Calculations with PBEsol in VASP 6.6.1 give the density of states near the Fermi level and mean nearest-neighbour distance of the 11 crystals that contain hafnium collected in the table.

```
crystal,structure,DOS within 0.2 eV of the Fermi level (states/eV per atom),mean nearest-neighbour distance (Å)
Hf2SeS,Imm2,0.074,2.62
Zr2HfS6,I4/mmm,0.188,2.67
Zr3HfWC5,R3m,0.234,2.27
ZrHf5O2,C2,0.332,2.22
HfWMo2N2,P4mm,0.379,2.16
Hf4MoN5,R-3m,0.390,2.22
Ba2Hf2Bi3Br3,P-6m2,0.394,3.02
ZrHfTi2N4,I4/mmm,0.396,2.18
ZrHf2NbSi4,Pmmm,0.499,2.67
HfTa3Si2,Fmm2,0.566,2.61
Hf2Al3Ni,R-3m,0.885,2.67
```

Knowing the mean nearest-neighbour distance of a crystal in this table tells us little about its density of states near the Fermi level. The mean nearest-neighbour distance ranges from 2.16 Å for HfWMo2N2 to 3.02 Å for Ba2Hf2Bi3Br3. Compare Hf2SeS and HfTa3Si2. Their mean nearest-neighbour distance is almost equal, at 2.62 Å and 2.61 Å, whereas the density of states near the Fermi level is 0.074 states/eV per atom for the one and 0.566 states/eV per atom for the other.